The table lists the volume per atom, band gap and density of 16 crystals that contain potassium, which we calculate with WC in Quantum ESPRESSO. We compute the mean atomic mass from the formula rather than from the simulations.

```json
[
  {"crystal": "KGaHg2", "structure": "F-43m", "volume per atom (Å³)": 24.744, "band gap (eV)": 0.0, "mean atomic mass (u)": 128, "density (g/cm³)": 8.557},
  {"crystal": "KBi2", "structure": "cubic Laves", "volume per atom (Å³)": 34.983, "band gap (eV)": 0.0, "mean atomic mass (u)": 152, "density (g/cm³)": 7.232},
  {"crystal": "KNb4O5F", "structure": "P4/mmm", "volume per atom (Å³)": 13.055, "band gap (eV)": 0.0, "mean atomic mass (u)": 46, "density (g/cm³)": 5.894},
  {"crystal": "K2TaNbO6", "structure": "Fm-3m", "volume per atom (Å³)": 12.663, "band gap (eV)": 1.8, "mean atomic mass (u)": 45, "density (g/cm³)": 5.875},
  {"crystal": "KSb2", "structure": "cubic Laves", "volume per atom (Å³)": 31.368, "band gap (eV)": 0.0, "mean atomic mass (u)": 94, "density (g/cm³)": 4.987},
  {"crystal": "KNbO3", "structure": "R3m", "volume per atom (Å³)": 12.866, "band gap (eV)": 2.1, "mean atomic mass (u)": 36, "density (g/cm³)": 4.646},
  {"crystal": "KAgBr2", "structure": "P4/mmm", "volume per atom (Å³)": 27.869, "band gap (eV)": 0.9, "mean atomic mass (u)": 77, "density (g/cm³)": 4.570},
  {"crystal": "KAs2", "structure": "cubic Laves", "volume per atom (Å³)": 23.364, "band gap (eV)": 0.0, "mean atomic mass (u)": 63, "density (g/cm³)": 4.476},
  {"crystal": "CsK2Bi", "structure": "Heusler", "volume per atom (Å³)": 41.306, "band gap (eV)": 0.5, "mean atomic mass (u)": 105, "density (g/cm³)": 4.222},
  {"crystal": "KZnF3", "structure": "cubic perovskite", "volume per atom (Å³)": 13.340, "band gap (eV)": 3.6, "mean atomic mass (u)": 32, "density (g/cm³)": 4.020},
  {"crystal": "KLiMgTe2", "structure": "I-4m2", "volume per atom (Å³)": 30.239, "band gap (eV)": 2.1, "mean atomic mass (u)": 65, "density (g/cm³)": 3.575},
  {"crystal": "CsK2Sb", "structure": "Heusler", "volume per atom (Å³)": 39.139, "band gap (eV)": 1.1, "mean atomic mass (u)": 83, "density (g/cm³)": 3.531},
  {"crystal": "K3Bi", "structure": "Fm-3m", "volume per atom (Å³)": 38.628, "band gap (eV)": 0.3, "mean atomic mass (u)": 82, "density (g/cm³)": 3.506},
  {"crystal": "K3Sb", "structure": "Fm-3m", "volume per atom (Å³)": 36.570, "band gap (eV)": 0.9, "mean atomic mass (u)": 60, "density (g/cm³)": 2.714},
  {"crystal": "KSbF6", "structure": "Fm-3m", "volume per atom (Å³)": 23.687, "band gap (eV)": 5.3, "mean atomic mass (u)": 34, "density (g/cm³)": 2.409},
  {"crystal": "K3P", "structure": "Fm-3m", "volume per atom (Å³)": 30.052, "band gap (eV)": 1.0, "mean atomic mass (u)": 37, "density (g/cm³)": 2.048}
]
```

Averaging over the 3 crystals that contain fluorine, we obtain a band gap of 3.0 eV. The remaining crystals average 0.8 eV. The table shows a tendency for the mean atomic mass to decrease as the band gap increases. A comparison of CsK2Sb and KNb4O5F runs against this tendency. CsK2Sb has the larger band gap of the two (1.1 eV against 0.0 eV), while its mean atomic mass (83 u) is higher than that of KNb4O5F (46 u). Calculations of this kind leave open whether each crystal can actually be made, and some of the crystals exist only on paper.